Computed electron affinity and minimum direct gap for films with (11-20) faces

Using r2SCAN in VASP 6.6.1, electron affinity and minimum direct gap were calculated for 8 films with (11-20) faces, and the table gives the results. All structures come from an earlier relaxation with PBE, a different method.

```
crystal         crystal structure   film  electron affinity (eV)  minimum direct gap (eV)
Cd2SeS(11-20)                R-3m  7.9 Å                     4.8                     0.60
In2TeC(11-20)                 R3m  8.0 Å                     4.2                     0.86
GaAlSb2(11-20)                R3m  8.8 Å                     4.0                     1.25
AlInP2(11-20)                 R3m  8.1 Å                     4.0                     2.09
Al4C3(11-20)                 R-3m  6.7 Å                     3.2                     1.92
MgTe(11-20)              wurtzite  4.6 Å                     2.8                     3.58
Al2CO(11-20)                P-6m2  8.7 Å                     2.6                     2.83
K2HCl(11-20)                 R-3m  8.6 Å                     0.6                     3.61
```

With 4.8 eV, Cd2SeS(11-20) has the largest electron affinity in the table, while K2HCl(11-20) has the smallest, 0.6 eV. On the whole, the crystals with a larger minimum direct gap are those with a smaller electron affinity, with some exceptions. Compare AlInP2(11-20) with Al4C3(11-20): AlInP2(11-20) has the larger minimum direct gap, 2.09 eV against 1.92 eV, and still its electron affinity (4.0 eV) is larger than that of Al4C3(11-20) (3.2 eV). A clear contrast appears between MgTe(11-20) and K2HCl(11-20): nearly equal in minimum direct gap (3.58 eV, 3.61 eV), they differ in electron affinity (2.8 eV, 0.6 eV).